The table below summarises the bulk modulus, Debye temperature and maximum zone-centre phonon frequency without LO shift of 8 crystals that contain titanium. All values were obtained from MACE-MPA-0 calculations performed in MACE 0.3.16.

```
crystal     structure  bulk modulus (GPa)  elastic Debye temperature (K)  max. phonon at Γ, no LO shift (cm⁻¹)
CsTi2P2        I4/mmm                  32                            241                                 313.1
Ti2SnPb3O9       P4mm                  69                            289                                 877.7
TiAlCu           Imma                 121                            497                                 424.5
TiMo        CsCl type                 127                            166                                 217.9
Ti7TaC4           R3m                 152                            449                                 672.6
TiFe3B4            Pm                 221                            759                                 727.2
HfTi2N2O         I4mm                 252                            529                                 562.9
Zr2Hf3TiN6         Cm                 267                            532                                 514.7
```

A higher bulk modulus is, for the most part, accompanied by a higher Debye temperature. TiMo and Ti2SnPb3O9 run counter to this tendency. The bulk modulus of TiMo (127 GPa) exceeds that of Ti2SnPb3O9 (69 GPa), whereas the Debye temperature of TiMo (166 K) is lower than that of Ti2SnPb3O9 (289 K).